The values of formation energy, lattice parameter a and density of states near the Fermi level in the table come from r2SCAN calculations in the unnamed plane-wave code on 9 crystals of space group Imm2 that contain nitrogen. The column for mean atomic mass follows directly from each formula and involves no calculation of the crystal.

| crystal | formation energy (eV/atom) | a (Å) | mean atomic mass (u) | DOS within 0.2 eV of the Fermi level (states/eV per atom) |
|---|---|---|---|---|
| AlGa2AsN2 | -0.530 | 3.439 | 44.9 | 0.03 |
| Al2GaAsN2 | -0.822 | 3.371 | 37.8 | 0.05 |
| TaVN2 | -1.314 | 2.860 | 65.0 | 0.07 |
| TaNb2CN2 | -1.014 | 3.118 | 67.8 | 0.26 |
| HfTi2CN2 | -1.657 | 3.103 | 52.4 | 0.36 |
| ZrTiMoN3 | -1.366 | 3.060 | 46.2 | 0.38 |
| Nb2V2CN3 | -1.035 | 2.888 | 42.7 | 0.50 |
| ZrTiVN3 | -1.616 | 3.054 | 38.7 | 0.54 |
| TiTaN2 | -1.444 | 2.915 | 64.2 | 0.62 |

TiTaN2 shows the highest density of states near the Fermi level in the table (0.62 states/eV per atom), while AlGa2AsN2 shows the lowest (0.03 states/eV per atom). A higher density of states near the Fermi level tends to go with a lower formation energy in this set. An exception is Nb2V2CN3, whose density of states near the Fermi level of 0.50 states/eV per atom is higher than that of HfTi2CN2 (0.36 states/eV per atom), while its formation energy, -1.035 eV/atom, is higher than that of HfTi2CN2, -1.657 eV/atom.